## Computed volume per atom, density and formation energy for a set of crystals that contain indium

We calculated the volume per atom, density and formation energy of 15 crystals that contain indium with PBEsol as implemented in SIESTA 5.4.2, and the values are collected in the table.

| crystal | structure | volume per atom (Å³) | density (g/cm³) | formation energy (eV/atom) |
|---|---|---|---|---|
| AlInAsP | P3m1 | 24.503 | 4.2 | -0.34 |
| Li5In3O4 | Pm | 14.226 | 4.3 | -1.27 |
| GaInP2 | Pm | 23.084 | 4.4 | -0.27 |
| GaIn3P4 | R3m | 24.429 | 4.6 | -0.22 |
| AlIn2P2N | Pm | 19.954 | 4.6 | -0.27 |
| InAgS2 | I-42d | 24.296 | 4.9 | -0.46 |
| In6Se | R-3m | 33.559 | 5.4 | 0.06 |
| AlInO3 | Cm | 11.576 | 5.4 | -2.30 |
| V3In3As8 | Pm | 23.885 | 5.4 | 0.06 |
| In4BiSb3 | Cm | 35.945 | 6.0 | -0.04 |
| InNi2SbO6 | R3 | 11.038 | 6.8 | -1.19 |
| LuAl2InO6 | P4/mmm | 9.903 | 7.4 | -2.60 |
| InNiSn | half-Heusler | 19.458 | 8.3 | -0.16 |
| In8NiAu | C222 | 23.195 | 8.4 | -0.06 |
| In2Bi | P6/mmm | 28.529 | 8.5 | 0.05 |

In most cases, a higher formation energy was accompanied by a larger volume per atom. For InNiSn and InAgS2, the relation was reversed: InNiSn had the higher formation energy (-0.16 eV/atom, compared with -0.46 eV/atom), yet its volume per atom (19.458 Å³) was smaller than that of InAgS2 (24.296 Å³). A mean formation energy of -1.84 eV/atom was found for the 4 crystals that contain oxygen, against -0.15 eV/atom for the others.